### Comparing maximum zone-centre phonon frequency without LO shift, mean nearest-neighbour distance, formation energy and minimum direct gap in crystals of space group Cc

What the table holds is the maximum zone-centre phonon frequency without LO shift, mean nearest-neighbour distance, formation energy and minimum direct gap of 8 crystals of space group Cc, and every value comes from a PBEsol calculation run in VASP.

```
crystal,"max. phonon at Γ, no LO shift (cm⁻¹)",mean nearest-neighbour distance (Å),formation energy (eV/atom),minimum direct gap (eV)
ZrSiN2O,1006.1,1.731,-1.90,3.4
HfSiN2O,1000.1,1.726,-1.95,3.8
TiSiN2O,954.1,1.711,-1.80,2.5
Ti2N2O,823.0,1.880,-1.97,1.4
Al3AsP2,429.8,2.382,-0.52,1.6
Al2GaAs3,356.6,2.456,-0.39,1.4
BaPCl,292.9,2.544,-1.05,0.7
BaPI,202.5,2.851,-0.81,0.2
```

- If we look down the maximum zone-centre phonon frequency without LO shift column, ZrSiN2O has the highest maximum zone-centre phonon frequency without LO shift, 1006.1 cm⁻¹, while BaPI has the lowest maximum zone-centre phonon frequency without LO shift, 202.5 cm⁻¹.
- Broadly, crystals with a larger minimum direct gap also have a higher maximum zone-centre phonon frequency without LO shift, though not every pair follows this.
- Take HfSiN2O and ZrSiN2O, though. The minimum direct gap of HfSiN2O is larger, 3.8 eV to 3.4 eV, but its maximum zone-centre phonon frequency without LO shift, at 1000.1 cm⁻¹, is lower than the 1006.1 cm⁻¹ of ZrSiN2O.
- Split the table into the 4 crystals that contain oxygen and the others, and the mean maximum zone-centre phonon frequency without LO shift is 945.8 cm⁻¹ for the first group and 320.4 cm⁻¹ for the second.
- There is no simple group trend here. Moving one element down its column of the periodic table, the maximum zone-centre phonon frequency without LO shift changes direction along the way: TiSiN2O 954.1 cm⁻¹, ZrSiN2O 1006.1 cm⁻¹, HfSiN2O 1000.1 cm⁻¹.